I calculated the volume per atom, band gap and formation energy of 13 crystals of space group Amm2 that contain oxygen with PBE, using VASP 6.6.1, and the table lists the results. Of the quantities listed, only the mean atomic mass is not a calculated value, because it is given by the formula.

| crystal | volume per atom (Å³) | band gap (eV) | mean atomic mass (u) | formation energy (eV/atom) |
|---|---|---|---|---|
| RbK3Ni2O4 | 21.518 | 0.92 | 38.4 | -1.17 |
| MgZnCd2S2O2 | 19.684 | 1.09 | 51.3 | -1.17 |
| CsNbO3 | 19.339 | 3.77 | 54.8 | -2.44 |
| VPb2SbO6 | 19.080 | 1.45 | 68.3 | -1.63 |
| CaZrSeO2 | 18.771 | 1.87 | 48.5 | -2.51 |
| MgCd2PbO4 | 17.517 | 0.98 | 65.0 | -1.33 |
| Ta3VO10 | 16.820 | 1.88 | 53.8 | -2.64 |
| Ba2CaHf3O9 | 14.529 | 3.66 | 66.3 | -3.34 |
| Mg2ZnHgO4 | 14.258 | 0.68 | 47.3 | -1.68 |
| CaTi2PbO6 | 13.263 | 2.27 | 43.9 | -2.75 |
| KLuTi2O6 | 12.158 | 2.44 | 40.6 | -2.99 |
| KYTi2O6 | 12.136 | 2.29 | 32.0 | -3.01 |
| Be3CuO4 | 8.482 | 0.00 | 19.3 | -2.05 |

No crystal here exceeds the band gap of CsNbO3, which is 3.77 eV, and none falls below that of Be3CuO4, which is 0.00 eV. I see a general tendency for the band gap to be smaller in crystals whose formation energy is higher. The band gap of MgZnCd2S2O2 is larger than that of Be3CuO4 (1.09 eV against 0.00 eV), even though MgZnCd2S2O2 has the higher formation energy (-1.17 eV/atom against -2.05 eV/atom). Averaged over the 3 crystals that contain magnesium, the band gap comes to 0.92 eV, against 2.06 eV for the rest. The band gaps from PBE tend to be smaller than measured band gaps. Whether all of these crystals can actually be made is not something such calculations reveal, and some exist only on paper.